The minimum direct gap, electron affinity and ionisation energy of sheets that contain bromine as calculated

The table below lists the minimum direct gap, electron affinity and ionisation energy of 7 sheets that contain bromine, as I calculated them with LDA in GPAW. For the structures I relied on a prior relaxation with PBE+D3(BJ).

| crystal | form | minimum direct gap (eV) | electron affinity (eV) | ionisation energy (eV) |
|---|---|---|---|---|
| YBr3 | single layer | 3.816 | 3.8 | 7.6 |
| MgZnBr4 | 2 layers | 3.453 | 4.0 | 7.4 |
| BiBr3 | single layer | 3.004 | 4.2 | 7.1 |
| InBr3 | 2 layers | 2.561 | 4.5 | 7.0 |
| AgSbBr4 | 2 layers | 1.272 | 5.0 | 6.2 |
| NbInP2Br2 | single layer | 0.680 | 5.7 | 6.0 |
| AuBr | 5 layers | 1.390 | 4.1 | 5.5 |

No crystal here has an electron affinity above that of NbInP2Br2 (5.7 eV) or below that of YBr3 (3.8 eV). As a rule, the electron affinity falls as the minimum direct gap rises in this table, though not in every case. I note BiBr3 and AuBr as one departure from the rule. The minimum direct gap of BiBr3 (3.004 eV) is larger than that of AuBr (1.390 eV), and still its electron affinity, 4.2 eV, is larger than 4.1 eV.